The following table gives the ionisation energy, minimum direct gap and electron affinity of 9 films that contain phosphorus. The values are results of HSE06@PBE calculations carried out in GPAW. No relaxation was performed at this stage. The structures had already been relaxed with PBE.

\begin{tabular}{lrrrrr}
\hline
crystal & crystal structure & film & ionisation energy (eV) & minimum direct gap (eV) & electron affinity (eV) \\
\hline
K3P(0001) & P6\_3/mmc & 5.1 Å & 2.5 & 0.857 & 1.73 \\
SrCdPbP2(0001) & – & 15 Å, Pb at the surface & 3.8 & 0.827 & 2.96 \\
AlBPN(11-20) & P3m1 & 7.9 Å & 5.6 & 2.453 & 3.18 \\
GaInP2(11-20) & R3m & 4.1 Å & 6.0 & 2.747 & 3.35 \\
Al2SbP(010) & Cm & 4.1 Å & 5.8 & 2.529 & 3.46 \\
AlGa4P5(100) & Imm2 & 3.9 Å & 6.2 & 2.712 & 3.47 \\
Al2InP3(100) & Cmc2\_1 & 17.9 Å & 6.1 & 2.785 & 3.66 \\
Al6As5P(010) & Cm & 18.1 Å & 5.8 & 2.220 & 4.12 \\
Ga3InP4(11-20) & P3m1 & 5.9 Å & 6.0 & 1.815 & 4.23 \\
\hline
\end{tabular}

Of the crystals in the table, Ga3InP4(11-20) has the largest electron affinity, at 4.23 eV, and K3P(0001) the smallest, at 1.73 eV. Sorting the table by ionisation energy shows the electron affinity increasing for the most part.

An exception is AlGa4P5(100): its ionisation energy is higher than that of Ga3InP4(11-20) (6.2 eV against 6.0 eV), yet its electron affinity is smaller (3.47 eV against 4.23 eV). A further exception is GaInP2(11-20): its ionisation energy of 6.0 eV is higher than the 5.8 eV of Al6As5P(010), yet its electron affinity of 3.35 eV is smaller than the 4.12 eV of Al6As5P(010).